The following table gives the maximum atomic spin moment and volume per atom of 15 crystals of four elements. The values are results of PBE+U calculations carried out in VASP 6.6.1.

```
crystal      structure  max. spin moment of an atom (μB)  volume per atom (Å³)
KTi2FeF11         C2/m                              3.80                 14.43
Na2MnOF4        Cmc2_1                              3.00                 14.23
Cs4CaNi3F12       R-3m                              1.84                 17.47
KNa5NiO4            Cc                              1.72                 14.53
Gd3WBr3O6       P6_3/m                              6.84                 16.64
CsMnCdF6          Imma                              3.81                 18.33
KV4Ni3O12          R-3                              1.77                 10.29
Ba2VGe2O8         P4bm                              1.04                 16.34
LuCr3B4O12         R32                              2.94                  9.97
RbCrSbO4           R-3                              2.94                 17.75
MnCr2FeO6         C2/c                              4.25                 11.43
LiNi2PbF9         C2/c                              1.83                 12.47
VNiAsO5           C2/c                              1.91                 12.23
BaV2Zn2O8        P-3m1                              0.00                 18.16
Eu2Fe4AsP3        Amm2                              6.71                 16.47
```

- The largest maximum atomic spin moment belongs to Gd3WBr3O6 (6.84 μB) and the smallest to BaV2Zn2O8 (0.00 μB).
- The volume per atom and the maximum atomic spin moment show no evident connection here.
- For the 3 crystals that contain iron, the mean maximum atomic spin moment comes to 4.92 μB. The remaining crystals average 2.47 μB.
- The volume per atom hardly separates Gd3WBr3O6 (16.64 Å³) from Ba2VGe2O8 (16.34 Å³), yet the maximum atomic spin moment does, at 6.84 μB and 1.04 μB.

Calculations such as these leave open whether all of the crystals can be produced. Some exist only on paper.